## Calculated band gap, volume per atom and formation energy of crystals that contain magnesium

Below are 11 crystals that contain magnesium with their band gap, volume per atom and formation energy. The values come from calculations with PBE, run in SIESTA.

| crystal | structure | band gap (eV) | volume per atom (Å³) | formation energy (eV/atom) |
|---|---|---|---|---|
| Ca2MgP2O8 | R-3m | 4.69 | 11.344 | -2.64 |
| Ca2MgMoO6 | I4/m | 2.28 | 11.923 | -2.71 |
| Mg3CdF8 | P2/m | 4.72 | 12.735 | -3.26 |
| Mg2Cd3O5 | R3m | 0.42 | 15.227 | -1.65 |
| MgZn2 | P6_3/mmc | 0.00 | 16.142 | -0.16 |
| MgCu3SeS3 | Pm | 0.00 | 20.292 | -0.36 |
| Mg5Zn | P2/m | 0.00 | 21.043 | 0.00 |
| Mg2ZnTl | F-43m | 0.00 | 22.213 | 0.12 |
| CaMg9Co2 | P6/mmm | 0.00 | 22.503 | 0.12 |
| LiMgSn | half-Heusler | 0.00 | 22.714 | -0.11 |
| MgSnTe2 | R-3m | 0.00 | 30.428 | -0.55 |

Most pairs of crystals follow one pattern. The one with the larger volume per atom has the smaller band gap. This does not hold for Mg3CdF8 and Ca2MgP2O8. Mg3CdF8 has the larger volume per atom of the two, 12.735 Å³ against 11.344 Å³. Its band gap of 4.72 eV is larger than the 4.69 eV of Ca2MgP2O8.

The table can be split by whether the crystals contain oxygen. The 3 that do have a mean volume per atom of 12.831 Å³. The others have a mean of 21.009 Å³. MgSnTe2 has the largest volume per atom in the table, 30.428 Å³. Ca2MgP2O8 has the smallest volume per atom, 11.344 Å³.